## Point defects in crystals that contain aluminium, calculated density of states near the Fermi level, distance to the site's neighbours and change in volume per atom

For 10 point defects in crystals that contain aluminium, density of states near the Fermi level, distance to the site's neighbours and change in volume per atom were calculated with HISS, using the unnamed code.

```
crystal,crystal structure,defect,DOS within 0.4 eV of the Fermi level (states/eV per atom),mean distance to neighbours (Å),change in volume (%)
Nb2Al3Cu,P6_3/mmc,8.33% Pd,0.21,2.4994,0.30
TiAlCu2,Heusler,"Ga-doped, cell of 32 atoms",0.31,2.5981,-0.12
MnAl12,Im-3,"Fe-doped, cell of 52 atoms",0.21,2.6383,-0.14
Al5Mo,R-3c,"Ni-doped, cell of 48 atoms",0.13,2.7137,-0.64
Al3Ni2,P-3m1,"Hg-doped, cell of 30 atoms",0.22,2.7307,1.64
AlRu,CsCl type,25% Gd,0.33,2.7508,17.07
NbAl3,I4/mmm,"Ni-doped, cell of 36 atoms",0.26,2.7725,-0.44
TiAl2,I4_1/amd,"Ge-doped, cell of 24 atoms",0.32,2.8156,-0.48
TiAl3,I4/mmm,8.33% Hg,0.32,2.8327,2.12
Al,fcc,"Bi-doped, cell of 36 atoms",0.33,2.9917,3.21
```

Bi-doped Al has the largest distance to the site's neighbours in the table, 2.9917 Å, and Nb2Al3Cu with 8.33% Pd the smallest, 2.4994 Å. Where the distance to the site's neighbours is larger, the density of states near the Fermi level is usually higher too. Compare Ni-doped Al5Mo and Ga-doped TiAlCu2: the distance to the site's neighbours is larger for Ni-doped Al5Mo (2.7137 Å, against 2.5981 Å), but the density of states near the Fermi level is lower (0.13 states/eV per atom, against 0.31 states/eV per atom). The distance to the site's neighbours barely separates Ni-doped Al5Mo from Hg-doped Al3Ni2 (2.7137 Å, 2.7307 Å). The density of states near the Fermi level does: 0.13 states/eV per atom for Ni-doped Al5Mo, 0.22 states/eV per atom for Hg-doped Al3Ni2.